**Computed ionisation energy, electron affinity and minimum direct gap of films that contain yttrium**

The table lists 6 films that contain yttrium with their ionisation energy, electron affinity and minimum direct gap. All values were calculated with RPBE in SIESTA. Atomic positions and cells were relaxed beforehand with PBEsol.

| crystal | crystal structure | film | ionisation energy (eV) | electron affinity (eV) | minimum direct gap (eV) |
|---|---|---|---|---|---|
| YNbO4(001) | P2/c | 7.9 Å | 6.80 | 3.2 | 3.67 |
| LaLuY2O6(11-20) | P3m1 | 3.7 Å | 4.12 | 0.9 | 3.36 |
| Y2AlInN4(11-20) | P3m1 | 7.2 Å | 3.38 | 2.0 | 1.40 |
| YSc2InN4(100) | I4/mmm | 11.6 Å | 3.35 | 2.4 | 0.97 |
| YSc2N3(110) | I4/mmm | 4.6 Å | 2.46 | 2.1 | 0.37 |
| YScN2(010) | C2/m | 5.0 Å | 2.43 | 2.2 | 0.32 |

The minimum direct gap ranges from 0.32 eV for YScN2(010) to 3.67 eV for YNbO4(001). Each step up in ionisation energy is also a step up in minimum direct gap. The two orders agree without exception. A mean minimum direct gap of 0.55 eV holds for the 3 crystals that contain scandium. The remaining crystals give a mean of 2.81 eV.